# Computed mean nearest-neighbour distance, static permittivity, minimum optical phonon frequency and electronic permittivity for a set of crystals of space group Pmn2_1

Calculations with r2SCAN in the unnamed plane-wave code provide the mean nearest-neighbour distance, static permittivity, minimum optical phonon frequency and electronic permittivity of 10 crystals of space group Pmn2_1, which are set out in the table below.

| crystal | mean nearest-neighbour distance (Å) | static relative permittivity | min. optical phonon at Γ (cm⁻¹) | electronic relative permittivity |
|---|---|---|---|---|
| In2TeS | 2.624 | 15.5 | 34 | 9.78 |
| Li2CdSnS4 | 2.424 | 7.5 | 44 | 4.58 |
| LiAgCl2 | 2.405 | 5.5 | 19 | 2.96 |
| Cu3PS4 | 2.155 | 9.9 | 68 | 8.65 |
| Li3TaO4 | 1.892 | 6.1 | 92 | 2.98 |
| Li3VO4 | 1.802 | 6.5 | 145 | 3.06 |
| Li3PO4 | 1.687 | 5.3 | 164 | 2.44 |
| SiCN2 | 1.537 | 7.8 | 162 | 5.14 |
| LuHO2 | 1.462 | 11.6 | 86 | 3.49 |
| AlHO2 | 1.358 | 9.3 | 286 | 3.01 |

Within this set, In2TeS has the largest mean nearest-neighbour distance, at 2.624 Å, whereas AlHO2 has the smallest mean nearest-neighbour distance, at 1.358 Å. In most cases, a crystal whose mean nearest-neighbour distance is larger than that of another has the lower minimum optical phonon frequency of the two, though some pairs depart from this pattern. The comparison between Li3VO4 and LuHO2 does not fit this picture. The mean nearest-neighbour distance of Li3VO4 is 1.802 Å, larger than the 1.462 Å of LuHO2, but the minimum optical phonon frequency of Li3VO4 is higher, at 145 cm⁻¹ compared with 86 cm⁻¹.